# Calculated density and volume per atom of crystals that contain copper

Calculations with PBE in the unnamed plane-wave code yielded the density and volume per atom of 18 crystals that contain copper, which are listed below. Unlike the other columns, the mean atomic mass is determined by the formula alone and is not a result of the calculations.

```
crystal,density (g/cm³),mean atomic mass (u),volume per atom (Å³)
CuW3 (Fm-3m),16.69,154,15.30
CuOs (Fd-3m),15.70,127,13.42
Cu3Mo2 (Cmme),9.30,77,13.66
Ni2Cu3 (P6_3/mmc),8.93,62,11.45
Ni2Cu (cubic Laves),8.52,60,11.75
ZnCu (P6_3/mmc),7.81,64,13.70
LuCuSe2 (R-3m),7.76,99,21.20
Cu3S (Cu3Au type),7.27,56,12.72
Cu2Sb3 (P6/mmm),5.79,98,28.22
Cu3O2 (R-3m),5.53,45,13.36
CuO3 (Cu3Au type),4.86,28,9.52
CuMoH6 (F-43m),4.62,21,7.43
Mn2Al2Cu (P6/mmm),4.04,45,18.70
Al2Cu (P4_2/nmc),4.04,39,16.12
NaCuH2 (P-6m2),3.69,22,9.95
Al5Cu (P4/mmm),3.54,33,15.50
Cs3Cu (I4/mmm),2.92,116,65.83
CuH8 (P4/mmm),1.56,8,8.45
```

The density is highest for CuW3 (16.69 g/cm³) and lowest for CuH8 (1.56 g/cm³). For most of the crystals, a higher mean atomic mass goes together with a higher density. An exception is Cs3Cu: its mean atomic mass (116 u) is higher than that of Cu3S (56 u), yet its density (2.92 g/cm³) is lower than that of Cu3S (7.27 g/cm³). Although the atoms of Cs3Cu are heavier, it is the less dense of the two because they take up more room, with a volume per atom of 65.83 Å³ against 12.72 Å³ for Cu3S. Since density is the mean atomic mass divided by the volume per atom, this accounts for the difference entirely. A further exception is found for Cu2Sb3 and Ni2Cu. Although Cu2Sb3 has the higher mean atomic mass (98 u against 60 u), its density is lower than that of Ni2Cu (5.79 g/cm³ against 8.52 g/cm³). Density equals the mean atomic mass divided by the volume per atom. For Cu2Sb3, the heavier atoms are outweighed by a volume per atom of 28.22 Å³, compared with 11.75 Å³ for Ni2Cu, and Cu2Sb3 is therefore the less dense crystal. Those 3 crystals that contain hydrogen show a mean density of 3.29 g/cm³, whereas the others show 7.51 g/cm³.